For 9 crystals with the cubic perovskite structure, the lattice parameter a and density of states near the Fermi level were calculated with PBEsol in VASP and are given below.

```
crystal	a (Å)	DOS within 0.2 eV of the Fermi level (states/eV per atom)
AlInO3	3.678	0.25
NdNiO3	3.732	1.72
NdMnO3	3.788	1.66
SmVO3	3.799	2.01
BiFeO3	3.800	0.53
SrIrO3	3.953	0.87
SmAgO3	3.994	1.71
PaBaO3	4.440	0.67
SrSnSe3	5.243	0.49
```

SrSnSe3 marks the upper end of the lattice parameter a range with 5.243 Å, and AlInO3 the lower end with 3.678 Å. Density of states near the Fermi level and lattice parameter a show no consistent trend with respect to each other here.